Below are Debye temperature and volume per atom of 14 crystals of space group I-4m2. All values were calculated with PET-OMat-S in UPET 0.3.1.

```
crystal     elastic Debye temperature (K)  volume per atom (Å³)
Hg5Te2S3                            149.5                  30.7
BaFeAgAs2                           206.2                  23.3
Ca3LaIn4                            219.7                  29.5
LaMnCrGe2                           342.2                  18.9
Ge4C                                394.7                  18.5
GdErV2O8                            407.1                  13.8
Si4GeSn                             409.2                  23.2
TiFePdSi2                           419.9                  14.2
CoNi2Cu                             437.4                  11.0
FeCo2Ni                             450.7                  11.0
TiNbCoSi2                           467.6                  14.5
TaSi2C3                             502.8                  11.7
Si4Ge2SnC3                          514.0                  15.6
Al3P2N                              622.8                  16.8
```

The volume per atom and the Debye temperature tend to move in opposite directions: a larger volume per atom mostly comes with a lower Debye temperature. Compare Al3P2N and CoNi2Cu: the volume per atom is larger for Al3P2N (16.8 Å³, against 11.0 Å³), but the Debye temperature is higher (622.8 K, against 437.4 K). BaFeAgAs2 and Si4GeSn have nearly the same volume per atom, 23.3 Å³ and 23.2 Å³, but their Debye temperature differs clearly: 206.2 K against 409.2 K.

Some of these crystals exist only on paper. Calculations like these do not tell whether all of them can be made.